Listed below are 12 crystals of three elements with their mean nearest-neighbour distance, Debye temperature and shear modulus, calculated in VASP at the LDA level.

\begin{tabular}{lrrrr}
\hline
crystal & structure & mean nearest-neighbour distance (Å) & elastic Debye temperature (K) & shear modulus (GPa) \\
\hline
TiSiO4 & Cmmm & 1.813 & 951.65 & 155 \\
NaTaO3 & cubic perovskite & 2.125 & 598.73 & 119 \\
Ta2VN3 & R32 & 2.144 & 685.01 & 254 \\
NiIrSi4 & P4/mmm & 2.359 & 384.00 & 55 \\
GaIn2P3 & Imm2 & 2.401 & 337.31 & 40 \\
Ga4SbAs3 & P-43m & 2.467 & 315.12 & 41 \\
Al2CoIr & P4/mmm & 2.481 & 504.65 & 128 \\
AlTlSe2 & I4/mcm & 2.591 & 194.19 & 19 \\
AgInTe2 & I-42d & 2.732 & 167.55 & 16 \\
Sn3PbS4 & Pm-3m & 2.868 & 274.11 & 34 \\
SnPb3S4 & Pm-3m & 2.908 & 245.46 & 34 \\
Ca2TeSe & P4/mmm & 3.014 & 294.35 & 31 \\
\hline
\end{tabular}

In the table, the Debye temperature of TiSiO4 (951.65 K) is the highest, and that of AgInTe2 (167.55 K) the lowest. Crystals with a higher Debye temperature tend to have a higher shear modulus. Ca2TeSe and SnPb3S4 depart from this tendency. The Debye temperature of Ca2TeSe is higher (294.35 K against 245.46 K), but its shear modulus is lower (31 GPa against 34 GPa).